Using VASP at the revTPSS level, I obtained the density and mean nearest-neighbour distance of 11 crystals of two elements, as listed below. Unlike the other columns, the mean atomic mass comes from the formula and not from any calculation.

\begin{tabular}{lrrrr}
\hline
crystal & structure & density (g/cm³) & mean atomic mass (u) & mean nearest-neighbour distance (Å) \\
\hline
LaP & rock salt & 5.14 & 85 & 3.0168 \\
Mg2Sn & antifluorite & 3.57 & 56 & 2.9338 \\
AgCl & rock salt & 5.66 & 72 & 2.7605 \\
PdPt & P4/mmm & 16.97 & 151 & 2.7525 \\
Li3Au & Fm-3m & 5.91 & 54 & 2.7081 \\
GeSn & zinc blende & 5.49 & 96 & 2.6583 \\
GaFe3 & Cu3Au type & 8.42 & 59 & 2.5477 \\
TaCo2 & cubic Laves & 13.52 & 100 & 2.4848 \\
Cu3P & ReO3 type & 4.53 & 55 & 2.1659 \\
W2C & Pnnm & 17.13 & 127 & 2.1041 \\
SiO2 & P3\_221 & 2.52 & 20 & 1.6236 \\
\hline
\end{tabular}

The density ranges from 2.52 g/cm³ for SiO2 up to 17.13 g/cm³ for W2C. Crystals with a higher mean atomic mass mostly have a higher density as well. Not every pair follows this. For LaP the mean atomic mass is 85 u and for Li3Au it is 54 u, so LaP has the higher mean atomic mass, yet the density of LaP, 5.14 g/cm³, is lower than that of Li3Au, 5.91 g/cm³. LaP is less dense than Li3Au although its atoms are heavier, because they take up more room: 27.5 Å³ per atom against 15.3 Å³. Likewise, GeSn has a higher mean atomic mass than GaFe3 (96 u against 59 u), but I find its density to be lower: 5.49 g/cm³ against 8.42 g/cm³. Although the atoms of GeSn are heavier, GeSn is the less dense of the two. The reason is its larger volume per atom, 28.9 Å³ compared with 11.7 Å³ for GaFe3.